Below are 15 crystals of space group R3m. For each one the table gives the density and mean nearest-neighbour distance, as calculated with PBEsol in the unnamed code.

```
crystal     density (g/cm³)  mean nearest-neighbour distance (Å)
Ta3AlNi8               11.7                               2.4739
HfNbCN                 10.9                               2.2294
HfMoSiC                 9.4                               2.2767
SrNb3O6                 6.5                               2.1090
GeSnC3                  6.1                               1.9083
Ga3In2Sb5               5.6                               2.6808
MnZnSeS                 5.6                               2.5604
AlGa4Sb4N               5.4                               2.4324
Na4Sb4Se7S              4.8                               2.8664
Al2BiP                  4.8                               2.4689
NaTiO2                  4.1                               2.1210
Al2GaIn2P5              3.8                               2.3939
Al3GaInP5               3.3                               2.3768
Al4Ga3P7                3.1                               2.3620
Si6GeC                  2.9                               2.1894
```

In this table, mean nearest-neighbour distance and density show no clear relation to each other. For mean nearest-neighbour distance, the extremes are Na4Sb4Se7S (2.8664 Å), with the largest value, and GeSnC3 (1.9083 Å), with the smallest value. The mean nearest-neighbour distance of Ta3AlNi8 is 2.4739 Å, almost the same as the 2.4689 Å of Al2BiP. Their density values are clearly apart, though, at 11.7 g/cm³ and 4.8 g/cm³. These calculations do not tell us whether all of these crystals can actually be made, and some of them exist only on paper.